Table of mean nearest-neighbour distance, formation energy and density for crystals of space group Cm that contain phosphorus

Calculations with PBE in VASP give the mean nearest-neighbour distance, formation energy and density of the 9 crystals of space group Cm that contain phosphorus listed below. A calculated result does not mean that the crystal can be made. Some of these crystals are so far only on paper.

```
crystal        mean nearest-neighbour distance (Å)  formation energy (eV/atom)  density (g/cm³)
Al6SbAsP4                                    2.413                     -0.4831              2.9
GaIn5As4P2                                   2.577                     -0.2375              5.1
GaIn5Sb4P2                                   2.660                     -0.1260              5.2
Al4B3P7                                      2.115                     -0.3524              2.6
Ga4Sb4As3P5                                  2.489                      0.0152              4.7
In6SbAsP4                                    2.610                     -0.1852              4.9
GaIn4Sb4P                                    2.691                     -0.1306              5.3
Ga6SbAsP4                                    2.413                     -0.3204              4.5
Al4Ga3InAs2P6                                2.405                     -0.4570              3.6
```

Ga4Sb4As3P5 has the highest formation energy in the table, 0.0152 eV/atom, and Al6SbAsP4 has the lowest, at -0.4831 eV/atom. In general, the formation energy is higher where the density is higher, though not in every case.

Compare GaIn5As4P2 with Ga4Sb4As3P5: a higher density for GaIn5As4P2 (5.1 g/cm³ against 4.7 g/cm³) comes with a lower formation energy (-0.2375 eV/atom against 0.0152 eV/atom). The series Al6SbAsP4 -0.4831 eV/atom, Ga6SbAsP4 -0.3204 eV/atom, In6SbAsP4 -0.1852 eV/atom replaces one element by the next one down its group. The formation energy increases at every step.